Calculated values of the mean nearest-neighbour distance, density, lattice parameter c and refractive index are reported here for 7 crystals of space group P-31m that contain oxygen. All calculations used PBEsol as implemented in the unnamed code.

| crystal | mean nearest-neighbour distance (Å) | density (g/cm³) | c (Å) | long-wavelength refractive index |
|---|---|---|---|---|
| Li3AlGa2O6 | 2.001 | 4.46 | 5.00 | 1.88 |
| SrAs2O6 | 1.921 | 4.93 | 5.43 | 1.88 |
| ThSn2O6 | 2.104 | 7.54 | 5.00 | 2.07 |
| SrBi2O6 | 2.167 | 6.96 | 5.34 | 2.11 |
| PbSb2O6 | 2.069 | 6.86 | 5.37 | 2.14 |
| ThHf2O6 | 2.109 | 9.08 | 4.92 | 2.14 |
| ThZr2O6 | 2.121 | 6.70 | 4.90 | 2.18 |

A larger mean nearest-neighbour distance is, for the most part, accompanied by a higher refractive index. The tendency does not hold for SrBi2O6 and PbSb2O6. Although SrBi2O6 has a larger mean nearest-neighbour distance (2.167 Å, against 2.069 Å for PbSb2O6), its refractive index of 2.11 is lower than the 2.14 of PbSb2O6. A mean refractive index of 2.13 is found for the 3 entries that contain thorium, as against 2.00 for the others.